Below are longitudinal speed of sound and Poisson's ratio for 10 crystals of space group C2/m that contain bismuth. They come from calculations with PET-OMat-S, carried out in UPET.

| crystal | longitudinal speed of sound (km/s) | Poisson's ratio |
|---|---|---|
| ScBiN2 | 5.51 | 0.2325 |
| K2BiSbS4 | 4.11 | 0.2522 |
| K2BiSbTe4 | 2.94 | 0.2533 |
| Na2LiBi3S6 | 3.73 | 0.2628 |
| Na2BiSbTe4 | 2.90 | 0.2665 |
| LiTl2Bi3Se6 | 2.75 | 0.2983 |
| In2Ni3Bi2 | 3.58 | 0.3252 |
| Ni3Sn2Bi2 | 3.50 | 0.3264 |
| GeBiSbTe4 | 2.53 | 0.3507 |
| In2Ag3Bi2 | 2.60 | 0.4141 |

In most pairs of crystals, the one with the higher longitudinal speed of sound has the lower Poisson's ratio. For In2Ni3Bi2 and K2BiSbTe4 the order is different: In2Ni3Bi2 has the higher longitudinal speed of sound (3.58 km/s versus 2.94 km/s), while its Poisson's ratio (0.3252) is higher than that of K2BiSbTe4 (0.2533). For the 3 entries that contain tellurium, the mean longitudinal speed of sound is 2.79 km/s. The remaining entries give 3.68 km/s. The highest longitudinal speed of sound in the table belongs to ScBiN2 (5.51 km/s), the lowest to GeBiSbTe4 (2.53 km/s).